Minimum direct gaps in a set of crystals of space group P3m1

For 6 crystals of space group P3m1, I calculated minimum direct gaps with PBE in CP2K 2026.2, and the table collects them. For the structures themselves, a prior relaxation with rev-vdW-DF2 was used. Mean atomic masses are taken from the formulas rather than calculated.

| crystal | mean atomic mass (u) | minimum direct gap (eV) |
|---|---|---|
| WMo2O6 | 52.41 | 1.28 |
| WMo2S6 | 63.12 | 1.53 |
| WMo2Se6 | 94.40 | 1.30 |
| WMo3Te2Se6 | 100.06 | 1.03 |
| W2Mo2Te5Se3 | 119.54 | 0.80 |
| WMo2Te6 | 126.82 | 0.98 |

The largest minimum direct gap in the table belongs to WMo2S6 at 1.53 eV, and the smallest to W2Mo2Te5Se3 at 0.80 eV. By and large, the minimum direct gap is smaller for crystals whose mean atomic mass is higher. WMo2S6 goes against this: its mean atomic mass is higher than that of WMo2O6 (63.12 u against 52.41 u), yet its minimum direct gap is larger, 1.53 eV against 1.28 eV. Averaged over the 3 crystals that contain tellurium, the minimum direct gap is 0.94 eV, compared with 1.37 eV for the rest. No consistent rise or fall of minimum direct gap appears down the group: WMo2O6 1.28 eV, WMo2S6 1.53 eV, WMo2Se6 1.30 eV, WMo2Te6 0.98 eV.